Here we turn to 16 crystals of four elements. Their formation energy and mean nearest-neighbour distance, as listed in the table, come from calculations with PBEsol performed in Quantum ESPRESSO 7.5.

```
crystal     structure  formation energy (eV/atom)  mean nearest-neighbour distance (Å)
AgAuPdSn2        P3m1                      -0.180                                2.729
MgCdSnS3         P3m1                      -0.802                                2.690
CuAuHg2Si2       F222                       0.228                                2.677
ZnCdPbSe3        P3m1                      -0.447                                2.595
Ti3NbSi3Ge         Pm                      -0.541                                2.577
Nb2VRu3Si3       Amm2                      -0.627                                2.474
Ta2Nb2WP5        R-3m                      -0.410                                2.465
MnHgSeS          P3m1                      -0.233                                2.445
MgZnSeS          P3m1                      -0.970                                2.417
ZnBePbSe3        P3m1                      -0.479                                2.415
CsLaSn2O6       I-42m                      -2.074                                2.206
Ti2TaNbN4         R3m                      -1.562                                2.130
TiNbPb2O6        I4mm                      -2.249                                2.122
Mg2ZnCdO4        C2/m                      -1.951                                2.117
Cs3RbAs4O8         Pm                      -1.511                                2.062
Sc2AlBiO6          R3                      -2.796                                2.002
```

Where the formation energy is higher, the mean nearest-neighbour distance is usually larger too. The tendency is not without exceptions. Thus MnHgSeS has a higher formation energy than MgCdSnS3 (-0.233 eV/atom against -0.802 eV/atom), yet its mean nearest-neighbour distance is smaller: 2.445 Å compared with 2.690 Å. Splitting the table, one finds a mean formation energy of -2.116 eV/atom among the 5 crystals that contain oxygen and of -0.548 eV/atom among the others. The formation energy ranges from -2.796 eV/atom for Sc2AlBiO6 to 0.228 eV/atom for CuAuHg2Si2.